**Results for films with (010) faces: density of states near the Fermi level, mean nearest-neighbour distance and work function**

The table below lists density of states near the Fermi level, mean nearest-neighbour distance and work function for 6 films with (010) faces, all calculated with PBE in SIESTA.

```
crystal	crystal structure	film	DOS within 0.2 eV of the Fermi level (states/eV per atom)	mean nearest-neighbour distance (Å)	work function (eV)
Ti2Al3Ir(010)	–	12 Å, Ir at the surface	0.749	2.6923	3.51
Pt3Ge(010)	C2/m	3.9 Å	0.809	2.4449	4.97
VPt2(010)	Immm	9.5 Å	1.168	2.6563	4.55
PtIrO4(010)	Cmmm	9.7 Å	0.602	1.9835	6.21
Ni2PtIrSi4(010)	–	12 Å, Ir at the surface	0.376	2.3282	4.38
NbWMo(010)	Fmm2	9.1 Å	0.846	2.7294	4.18
```

For most of these crystals, a larger work function goes along with a smaller mean nearest-neighbour distance. The tendency does not hold for Pt3Ge(010) and Ni2PtIrSi4(010). The work function is 4.97 eV for Pt3Ge(010) and 4.38 eV for Ni2PtIrSi4(010), while the mean nearest-neighbour distance is 2.4449 Å and 2.3282 Å respectively, so the mean nearest-neighbour distance of Pt3Ge(010) is larger. For the work function, the extremes are PtIrO4(010) (6.21 eV) and Ti2Al3Ir(010) (3.51 eV).